Crystals of two elements and their density of states near the Fermi level and volume per atom

Listed here are 14 crystals of two elements together with their density of states near the Fermi level and volume per atom. The calculations used PBEsol as implemented in the unnamed plane-wave code. The mean atomic mass follows directly from each formula and is not a result of the calculations.

```
crystal	structure	DOS within 0.2 eV of the Fermi level (states/eV per atom)	volume per atom (Å³)	mean atomic mass (u)
Be2Si	antifluorite	0.148	12.12	15
Mn2Al	I4/mmm	0.869	11.21	46
Zn2Si	cubic Laves	0.384	15.23	53
Mn7Co	Cmmm	1.591	10.81	55
Ni7Cu	Fm-3m	1.379	10.48	59
NbAl	P-3m1	0.704	16.97	60
NiCu3	P6_3/mmc	0.483	11.04	62
ZnCu	Pmma	0.254	12.31	64
Ti3Sn	Cu3Au type	1.477	17.39	66
LuN2	fluorite	1.224	12.33	68
Ta2Ga3	P4/m	0.476	15.85	114
Ga3W2	P4/m	0.480	15.02	115
Hg2Ge	I4_1/amd	0.450	22.55	158
Ta5Mo	Cmmm	1.122	17.22	167
```

At the top of the range in density of states near the Fermi level stands Mn7Co with 1.591 states/eV per atom. At the bottom stands Be2Si with 0.148 states/eV per atom. The density of states near the Fermi level and the volume per atom of these crystals vary independently, as far as the table shows.